### Crystals of three elements: mean nearest-neighbour distance and density of states near the Fermi level

The following table gathers the mean nearest-neighbour distance and density of states near the Fermi level of 13 crystals of three elements. All values come from calculations with PBE, carried out in VASP.

```
crystal                    mean nearest-neighbour distance (Å)  DOS within 0.2 eV of the Fermi level (states/eV per atom)
LaMnPb2 (I4/mmm)                                         3.115                                                       0.80
Ag5AuSn2 (Pmm2)                                          2.974                                                       0.30
NbRu2Mo (I4/mmm)                                         2.759                                                       1.21
TiAl2W (I4/mmm)                                          2.757                                                       0.54
LaGa2Pd (Cmmm)                                           2.735                                                       0.63
TiWSi4 (Amm2)                                            2.569                                                       0.56
Al4CoCu (P4/mmm)                                         2.467                                                       0.50
NiIrGe2 (Pmn2_1)                                         2.430                                                       0.20
MgBe4Au3 (R3)                                            2.419                                                       0.20
CoRuSi4 (R-3m)                                           2.324                                                       0.34
HfNbC2 (P4/mmm)                                          2.275                                                       0.30
NbPbO3 (cubic perovskite)                                2.210                                                       0.41
CdSnN2 (P3m1)                                            2.111                                                       0.18
```

In the table, NbRu2Mo has the highest density of states near the Fermi level and CdSnN2 the lowest, with values of 1.21 states/eV per atom and 0.18 states/eV per atom respectively. The table suggests that the mean nearest-neighbour distance generally follows the density of states near the Fermi level: crystals whose density of states near the Fermi level is higher mostly have a mean nearest-neighbour distance that is larger too. The tendency does not hold for TiWSi4 and Ag5AuSn2. With a higher density of states near the Fermi level (0.56 states/eV per atom against 0.30 states/eV per atom), TiWSi4 still has a smaller mean nearest-neighbour distance (2.569 Å against 2.974 Å).